For each of 12 single layers, the following table gives the mean nearest-neighbour distance, effective hole mass and minimum direct gap as calculated with r2SCAN+D3(BJ) in VASP 6.6.1.

| crystal | mean nearest-neighbour distance (Å) | hole mass (mₑ) | minimum direct gap (eV) |
|---|---|---|---|
| ZrSn3Se8 | 2.710 | 0.407 | 0.548 |
| ZrHfSe2S2 | 2.584 | 0.226 | 1.090 |
| HfPtSe2S2 | 2.470 | 0.351 | 1.212 |
| BiSb3Te2Se4 | 2.813 | 0.720 | 1.251 |
| In4Te2SeS | 2.699 | 0.228 | 1.410 |
| W2TeSe3 | 2.562 | 0.439 | 1.548 |
| ZrIN | 2.420 | 0.333 | 1.768 |
| AgSbP2Se6 | 2.326 | 0.998 | 1.782 |
| W2SeS3 | 2.424 | 0.406 | 1.895 |
| BiTeCl | 2.969 | 1.310 | 2.217 |
| BiI3 | 3.094 | 1.563 | 3.062 |
| ZnCdBr2Cl2 | 2.556 | 0.893 | 4.308 |

Moving to entries with a larger effective hole mass, one usually finds that the minimum direct gap is larger as well. One deviation concerns ZrSn3Se8 and In4Te2SeS, where the effective hole mass is larger for ZrSn3Se8 (0.407 mₑ, compared with 0.228 mₑ for In4Te2SeS) but the minimum direct gap of ZrSn3Se8 (0.548 eV) is smaller than that of In4Te2SeS (1.410 eV). A further counterexample is given by BiSb3Te2Se4 relative to ZrIN. Here the larger effective hole mass belongs to BiSb3Te2Se4 (0.720 mₑ vs. 0.333 mₑ), and yet BiSb3Te2Se4 has a smaller minimum direct gap, 1.251 eV as opposed to 1.768 eV. At the upper end of the range of effective hole mass lies BiI3 with 1.563 mₑ, and at the lower end ZrHfSe2S2 with 0.226 mₑ. Splitting the table into the 3 crystals that contain bismuth and the rest gives mean values of effective hole mass of 1.198 mₑ and 0.476 mₑ, respectively.